Calculations with r2SCAN in the unnamed plane-wave code were carried out for 9 crystals of space group R-3m, and the resulting density of states at the Fermi level, mean nearest-neighbour distance and Fermi velocity are tabulated below.

| crystal | DOS at the Fermi level (states/eV per atom) | mean nearest-neighbour distance (Å) | mean Fermi velocity (×10⁵ m/s) |
|---|---|---|---|
| Al2AsP | 0.3 | 2.555 | 6.89 |
| Al2BiP | 0.4 | 2.658 | 9.90 |
| ErTaC2 | 1.5 | 2.292 | 1.02 |
| ErNbC2 | 1.5 | 2.301 | 1.01 |
| TiTa | 1.4 | 2.938 | 4.39 |
| ErVC2 | 0.2 | 2.204 | 4.45 |
| ErZrC2 | 0.5 | 2.392 | 6.51 |
| Al2SbP | 0.3 | 2.626 | 8.93 |
| MgPb | 0.3 | 3.132 | 13.96 |

As a rule, though not without exceptions, the Fermi velocity is lower for those crystals whose density of states at the Fermi level is higher. An exception to this is found in Al2BiP and ErVC2. The density of states at the Fermi level of Al2BiP is higher (0.4 states/eV per atom against 0.2 states/eV per atom), yet its Fermi velocity is higher, at 9.90 ×10⁵ m/s compared with 4.45 ×10⁵ m/s. A mean density of states at the Fermi level of 0.3 states/eV per atom is obtained for the 3 crystals that contain phosphorus, and one of 0.9 states/eV per atom for the rest.